This entry collects 9 crystals of three elements. For each one I list the minimum optical phonon frequency, volume per atom and maximum zone-centre phonon frequency without LO shift, calculated in SevenNet at the SevenNet-l3i5 level.

\begin{tabular}{lrrrr}
\hline
crystal & structure & min. optical phonon at Γ (cm⁻¹) & volume per atom (Å³) & max. phonon at Γ, no LO shift (cm⁻¹) \\
\hline
TiSiO4 & C2 & -27.37 & 19.126 & 1139.3 \\
HfTaSi & Ima2 & 75.86 & 17.441 & 347.6 \\
NiMo6Te8 & R-3 & -114.79 & 23.294 & 221.5 \\
HfSiC2 & R3m & 141.01 & 13.577 & 799.8 \\
TaNb2P3 & Amm2 & 106.15 & 16.038 & 369.0 \\
Ti6NO & P-31c & 100.55 & 13.909 & 487.7 \\
Li2VSe2 & P-4m2 & 89.71 & 21.056 & 371.0 \\
GaSbTe3 & Immm & -42.61 & 30.312 & 127.3 \\
Si2GeSn3 & P3m1 & 44.47 & 28.292 & 334.5 \\
\hline
\end{tabular}

Of all rows, GaSbTe3 shows the largest volume per atom, at 30.312 Å³. The smallest volume per atom belongs to HfSiC2, at 13.577 Å³. Where the minimum optical phonon frequency is higher, the volume per atom is usually smaller. The rule is not strict. TaNb2P3 and Ti6NO do not fit the trend: minimum optical phonon frequency 106.15 cm⁻¹ against 100.55 cm⁻¹, yet volume per atom 16.038 Å³ against 13.909 Å³, so the volume per atom of TaNb2P3 is larger. Reading the phonon table, keep in mind that I give imaginary frequencies with a minus sign. Each of these means the structure is not stable in the form I computed.